## Computed net spin moment per atom and volume per atom for crystals of three elements

What we had here were 6 crystals of three elements, and for each of them we calculated the net spin moment per atom and volume per atom with PBE, using VASP.

<table>
<tr><th>crystal</th><th>net moment per atom (μB)</th><th>volume per atom (Å³)</th></tr>
<tr><td>Zn4Fe2Hg (P2/m)</td><td>0.000</td><td>15.38</td></tr>
<tr><td>Mg7Al3Ni8 (C2/m)</td><td>0.000</td><td>14.48</td></tr>
<tr><td>Cr13Ga7In6 (R-3m)</td><td>0.062</td><td>16.27</td></tr>
<tr><td>ErTaO4 (I-4m2)</td><td>0.500</td><td>14.91</td></tr>
<tr><td>NaMnF4 (P2_1/c)</td><td>0.667</td><td>13.56</td></tr>
<tr><td>Co3Ni3Ru2 (P4mm)</td><td>0.953</td><td>11.70</td></tr>
</table>

There was a rough trend the other way round: a larger volume per atom tended to come with a smaller net spin moment per atom. An exception we marked was Cr13Ga7In6. Its volume per atom of 16.27 Å³ was larger than the 14.48 Å³ of Mg7Al3Ni8, but its net spin moment per atom of 0.062 μB came out larger than the 0.000 μB of Mg7Al3Ni8.